The table below gives the mean nearest-neighbour distance, band gap and formation energy of 18 crystals that contain oxygen. All values were obtained from r2SCAN+rVV10 calculations carried out in the unnamed code.

```
crystal            mean nearest-neighbour distance (Å)  band gap (eV)  formation energy (eV/atom)
Sc3O (P6_322)                                    2.239          0.000                       -1.61
SrZrAl2O6 (R32)                                  1.953          3.990                       -3.37
ZrAl2PbO6 (R32)                                  1.968          2.399                       -2.86
Zn2CdO3 (Cmc2_1)                                 1.998          0.631                       -1.51
LuPO4 (I4_1/amd)                                 1.657          6.870                       -3.32
YPO4 (I4_1/amd)                                  1.667          6.604                       -3.36
MgZn2Sn5O8 (Pmm2)                                2.058          1.289                       -1.48
ZnCd5O6 (P31m)                                   2.090          0.180                       -1.27
BaZrAl2O6 (R32)                                  1.991          3.526                       -3.23
Y3O (P6_322)                                     2.444          0.000                       -1.55
Cu2O (Fd-3m)                                     1.807          1.247                       -0.21
Mg2ZnSn5O8 (Pmm2)                                2.056          1.219                       -1.64
Cu2O (Cmcm)                                      1.854          0.713                       -0.39
Zr3O (P6_322)                                    2.267          0.000                       -1.56
CaZrAl2O6 (R32)                                  1.928          4.224                       -3.42
RbKNb2O6 (I4mm)                                  2.097          1.972                       -2.79
La2ZrPbO6 (R32)                                  2.179          2.018                       -2.90
CdSn3O4 (Amm2)                                   2.163          0.000                       -1.32
```

A higher formation energy is, on the whole, accompanied by a smaller band gap. The comparison of Cu2O (Fd-3m) with Sc3O runs counter to this trend. Although Cu2O (Fd-3m) has the higher formation energy of the two (-0.21 eV/atom against -1.61 eV/atom), its band gap is larger (1.247 eV against 0.000 eV).

These calculations cannot establish whether every crystal considered here can actually be synthesised. Some are known only as hypothetical structures.